Listed below are the band gaps of 8 crystals of space group Pmmn, as obtained from calculations at the HSE06@PBE level with GPAW. Structural relaxation was carried out beforehand with a different method, PBEsol. The mean atomic mass requires no calculation of the kind reported here, since it is fixed by the chemical formula.

\begin{tabular}{lrr}
\hline
crystal & band gap (eV) & mean atomic mass (u) \\
\hline
Cs3AuGe4 & 1.315 & 111 \\
NaTa3O8 & 5.060 & 58 \\
Ta2S5 & 1.686 & 75 \\
Pb2SeS & 0.635 & 131 \\
ZrHfS4 & 1.727 & 66 \\
MgZnO2 & 4.281 & 30 \\
Mg2Hg2OF6 & 3.625 & 53 \\
CsRbO2 & 3.509 & 63 \\
\hline
\end{tabular}

In the majority of cases, the crystals of higher mean atomic mass are those of smaller band gap. An exception is NaTa3O8. Its mean atomic mass (58 u) is higher than that of MgZnO2 (30 u), yet its band gap, 5.060 eV, is larger than the 4.281 eV of MgZnO2.